## Defect formation energy and gap between filled and empty levels across tellurium vacancies in crystals that contain tellurium

What the table holds is the defect formation energy and gap between filled and empty levels of 7 tellurium vacancies in crystals that contain tellurium, and every value comes from an LDA calculation run in VASP 6.6.1.

```
crystal,crystal structure,defect,defect formation energy (eV),gap between filled and empty levels (eV)
SnTe,rock salt,"Te vacancy, cell of 31 atoms",2.02,0.0
MgTe,zinc blende,"Te vacancy, cell of 31 atoms",1.80,1.8
GeBiSbTe4,–,"Te vacancy (next to 3 Bi and 3 Ge), sheet, cell of 27 atoms",1.61,0.4
ScSnSbTe4,–,"Te vacancy (next to 3 Sb), sheet, cell of 27 atoms",1.52,0.0
Sb4Te3S3,C2/m,"Te vacancy (3-fold site), cell of 29 atoms",1.33,0.3
BiSb3Te6,–,"Te vacancy (site 6 of 6), sheet, cell of 19 atoms",1.31,0.3
Cd3TeS2,P3m1,"Te vacancy, −3% biaxial strain in the (0001) plane, cell of 23 atoms",1.16,0.5
```

Here the defect formation energy doesn't say much about the gap between filled and empty levels, and the two don't line up in any clear way. Of all the crystals here, the Te vacancy in SnTe gives the highest defect formation energy, 2.02 eV, and the Te vacancy in Cd3TeS2 the lowest defect formation energy, 1.16 eV. We take neutral defects, and the energies refer to atoms exchanged with the pure elements.